# Crystals that contain sulfur, with calculated volume per atom and minimum direct gap

Calculated data: volume per atom and minimum direct gap of 14 crystals that contain sulfur. Method: r2SCAN. Program: VASP 6.6.1.

| crystal | structure | volume per atom (Å³) | minimum direct gap (eV) |
|---|---|---|---|
| OsS2 | Pa-3 | 15.0 | 0.5 |
| KYS2 | R-3m | 25.9 | 3.5 |
| Al4SeS3 | Pm | 24.0 | 2.1 |
| Lu2S3 | Pnma | 20.4 | 1.0 |
| CdPb2Te2S | P-3m1 | 29.5 | 1.1 |
| ZnAg2SnS4 | I-42m | 22.9 | 0.7 |
| Ag3AsS3 | C2/c | 21.7 | 2.0 |
| AgBiS2 | R-3m | 22.2 | 1.5 |
| MgS2 | P6_3/mmc | 20.4 | 1.4 |
| TiSeS | I2_12_12_1 | 27.7 | 1.7 |
| Cd4SeS3 | Pm | 26.3 | 1.4 |
| Ga4TeSeS2 | Fmm2 | 24.6 | 0.2 |
| Na2YS2F | Cmmm | 21.8 | 2.2 |
| MgZn2Se2S | P-3m1 | 18.4 | 1.2 |

The largest volume per atom is that of CdPb2Te2S, at 29.5 Å³. The smallest volume per atom is that of OsS2, at 15.0 Å³. There is no clear link between minimum direct gap and volume per atom here. Makeability is not shown here. Some entries are crystals that exist only on paper.